# Calculated distance to the site's neighbours, change in volume per atom and density of states near the Fermi level for point defects in crystals that contain niobium

The table lists distance to the site's neighbours, change in volume per atom and density of states near the Fermi level for 9 point defects in crystals that contain niobium, calculated with PBEsol in the unnamed plane-wave code.

| crystal | crystal structure | defect | mean distance to neighbours (Å) | change in volume (%) | DOS within 0.4 eV of the Fermi level (states/eV per atom) |
|---|---|---|---|---|---|
| TiNb2N3 | Cmcm | Hf-doped, cell of 24 atoms | 2.212 | 1.669 | 0.36 |
| Ta5NbN6 | Cm | Zr-doped, cell of 24 atoms | 2.209 | 1.085 | 0.10 |
| NbRu3 | P4/mmm | Ni-doped, −1.6% biaxial strain in the (001) plane, cell of 32 atoms | 2.687 | -0.401 | 1.03 |
| NbN | WC type | As-doped, cell of 36 atoms | 2.357 | 0.358 | 0.14 |
| TaNb3Se8 | P2/m | Sb-doped, cell of 24 atoms | 2.789 | 3.675 | 0.54 |
| HfNb2 | P-3m1 | 25% Mn | 2.978 | -5.096 | 1.30 |
| Nb2Cu3O8 | P-1 | F-doped, cell of 26 atoms | 2.221 | 0.934 | 0.27 |
| Ta4NbN5 | P-6m2 | Mo-doped, cell of 40 atoms | 2.203 | -0.406 | 0.07 |
| ZrTi2NbSi8 | Cm | As-doped, cell of 48 atoms | 2.556 | 0.533 | 0.37 |

The density of states near the Fermi level and the distance to the site's neighbours tend to increase together across the table. Hf-doped TiNb2N3 and As-doped NbN go against this: Hf-doped TiNb2N3 has the higher density of states near the Fermi level (0.36 states/eV per atom against 0.14 states/eV per atom), yet its distance to the site's neighbours is smaller, 2.212 Å against 2.357 Å. The distance to the site's neighbours ranges from 2.203 Å for Mo-doped Ta4NbN5 to 2.978 Å for HfNb2 with 25% Mn.